In this section I turn to 8 crystals that contain calcium. Their band gaps, as listed below, come from calculations with HSE06@PBE that I carried out in GPAW 26.7.0. The crystal structures used here had previously been relaxed with rev-vdW-DF2. The mean atomic mass is derived from the formula of each crystal and not from the calculations.

```
crystal    structure  band gap (eV)  mean atomic mass (u)
Ca2TaBiO6       Pmm2            2.5                 56.61
Ca2SO          P-4m2            4.0                 32.05
Ca3SnBr8        P3m1            3.1                 73.18
Ca3SO6        P2_1/m            5.3                 24.83
CaCl2           R-3m            6.9                 36.99
CaSnCl4       P4/nmm            3.8                 50.10
Ca3SnCl8        P3m1            3.4                 43.55
CaSnI2F2        P4mm            2.9                 75.10
```

Of the crystals in the table, CaCl2 has the largest band gap, 6.9 eV, and Ca2TaBiO6 the smallest, 2.5 eV. There is a tendency, though not a strict one, for the band gap to decrease as the mean atomic mass increases. A counterexample: Ca3SnBr8 (mean atomic mass 73.18 u, band gap 3.1 eV) and Ca2TaBiO6 (mean atomic mass 56.61 u, band gap 2.5 eV). The mean atomic mass of Ca3SnBr8 is higher, yet its band gap is larger.